UPET 0.3.1 was used to calculate the maximum zone-centre phonon frequency without LO shift, elastic constant C12, volume per atom and minimum optical phonon frequency of 11 crystals that contain phosphorus with PET-OMat-S, and the results were entered in the table.

\begin{tabular}{lrrrrr}
\hline
crystal & structure & max. phonon at Γ, no LO shift (cm⁻¹) & C12 (GPa) & volume per atom (Å³) & min. optical phonon at Γ (cm⁻¹) \\
\hline
BSbP2 & R3m & 619.82 & 23.64 & 19.7 & 89.09 \\
In3Sb2P & P3m1 & 278.09 & 28.70 & 33.1 & 27.13 \\
Li2TaPO6 & P4/m & 924.76 & 130.78 & 9.7 & -532.13 \\
CaLiGaP2 & I-4m2 & 445.08 & 10.01 & 18.7 & 77.03 \\
NbFeP & half-Heusler & 312.77 & 121.99 & 14.4 & 283.64 \\
AlIn4P5 & R3m & 423.56 & 40.08 & 25.2 & 40.02 \\
Ba2VPO6 & P4/mmm & 890.93 & 88.30 & 12.7 & -589.97 \\
Ca3Ag3SbP2 & P-6 & 225.30 & 38.94 & 22.0 & 58.86 \\
AlB2AsP2 & I-4m2 & 680.26 & 36.82 & 15.3 & 158.73 \\
In4As3P & R3m & 292.81 & 31.68 & 28.8 & 36.14 \\
B2PN & R3m & 983.89 & 83.29 & 8.8 & 292.58 \\
\hline
\end{tabular}

Crystals with a higher maximum zone-centre phonon frequency without LO shift tended to have a smaller volume per atom. An exception was BSbP2: its maximum zone-centre phonon frequency without LO shift of 619.82 cm⁻¹ was higher than the 312.77 cm⁻¹ of NbFeP, yet its volume per atom, 19.7 Å³, was larger than that of NbFeP, 14.4 Å³. The tendency did not hold for In4As3P and Ca3Ag3SbP2 either. Of the two, In4As3P had the higher maximum zone-centre phonon frequency without LO shift (292.81 cm⁻¹, against 225.30 cm⁻¹ for Ca3Ag3SbP2), and yet the volume per atom of In4As3P, 28.8 Å³, was larger than the 22.0 Å³ of Ca3Ag3SbP2. The maximum zone-centre phonon frequency without LO shift ranged from 225.30 cm⁻¹ for Ca3Ag3SbP2 to 983.89 cm⁻¹ for B2PN. Divided into the 3 crystals that contain indium and the remaining ones, the table gave mean values of maximum zone-centre phonon frequency without LO shift of 331.49 cm⁻¹ and 635.35 cm⁻¹.

Negative numbers in the phonon table denoted imaginary frequencies. Their presence meant that the structure was not stable in this form. These calculations gave no evidence on whether all the crystals can be made, and some are known only on paper.